The table below gives the mean nearest-neighbour distance and shear modulus of 10 crystals of space group Imm2. All values come from PET-OMat-S calculations carried out in UPET.

\begin{tabular}{lrr}
\hline
crystal & mean nearest-neighbour distance (Å) & shear modulus (GPa) \\
\hline
Ca2MgCdPd & 2.94 & 14 \\
GaIn4As5 & 2.61 & 27 \\
AlIn4P5 & 2.50 & 34 \\
Ga3SbAs2 & 2.52 & 35 \\
Al3In2P5 & 2.42 & 40 \\
GePb5C4 & 2.38 & 42 \\
Ge9C & 2.30 & 48 \\
V3Ir4W & 2.53 & 103 \\
Zr3HfTiN5 & 2.23 & 134 \\
ZrHf4C2N3 & 2.27 & 162 \\
\hline
\end{tabular}

Crystals with a larger mean nearest-neighbour distance mostly have a lower shear modulus. Compare V3Ir4W with Al3In2P5. The mean nearest-neighbour distance of V3Ir4W is larger (2.53 Å against 2.42 Å), while its shear modulus is higher (103 GPa against 40 GPa). Ga3SbAs2 and V3Ir4W have nearly the same mean nearest-neighbour distance, 2.52 Å and 2.53 Å, yet their shear modulus differs clearly: 35 GPa against 103 GPa.